For 15 films that contain indium I ran PBE calculations in GPAW 26.7.0. The table gives the resulting minimum direct gap, surface energy and ionisation energy.

| crystal | crystal structure | film | minimum direct gap (eV) | surface energy (J/m²) | ionisation energy (eV) |
|---|---|---|---|---|---|
| Al2In3As4P(010) | Cm | 8.4 Å | 1.27 | 0.550 | 5.2 |
| In2Se3(100) | Imm2 | 10.4 Å | 1.15 | 0.295 | 5.6 |
| In3SbAsP(11-20) | P3m1 | 4.4 Å | 1.62 | 0.325 | 5.1 |
| InCuSe2(110) | I-42d | 4.1 Å | 1.18 | 0.264 | 5.3 |
| In3AsP2(11-20) | P3m1 | 8.5 Å | 1.07 | 0.518 | 5.1 |
| GaInBi2(11-20) | P3m1 | 4.7 Å | 1.15 | 0.204 | 4.6 |
| InBiO3(100) | Pnma | 12.2 Å | 1.96 | 0.633 | 5.8 |
| InCuTe2(11-20) | P3m1 | 6.6 Å | 0.39 | 0.285 | 4.5 |
| Ba4In2Te2S5(100) | P4/mbm | 4.2 Å | 1.70 | 0.397 | 4.6 |
| InSb(110) | zinc blende | 18.8 Å | 0.30 | 0.388 | 4.4 |
| CaAl2InAs(11-20) | P3m1 | 4.4 Å | 0.73 | 0.472 | 4.2 |
| GaInSbAs(11-20) | P3m1 | 6.5 Å | 0.89 | 0.295 | 4.9 |
| In2Sb2Te5Se(010) | Cm | 6.4 Å | 0.82 | 0.232 | 5.0 |
| AlGaInAs3(11-20) | P3m1 | 10.4 Å | 0.99 | 0.528 | 5.0 |
| AlInO3(010) | Cc | 9.2 Å | 2.05 | 1.153 | 6.6 |

The ionisation energy is highest for AlInO3(010), with 6.6 eV, and lowest for CaAl2InAs(11-20), with 4.2 eV. Crystals with a higher ionisation energy mostly have a larger minimum direct gap too. One exception: In3AsP2(11-20) has a higher ionisation energy than Ba4In2Te2S5(100), 5.1 eV against 4.6 eV, but its minimum direct gap is smaller, 1.07 eV against 1.70 eV.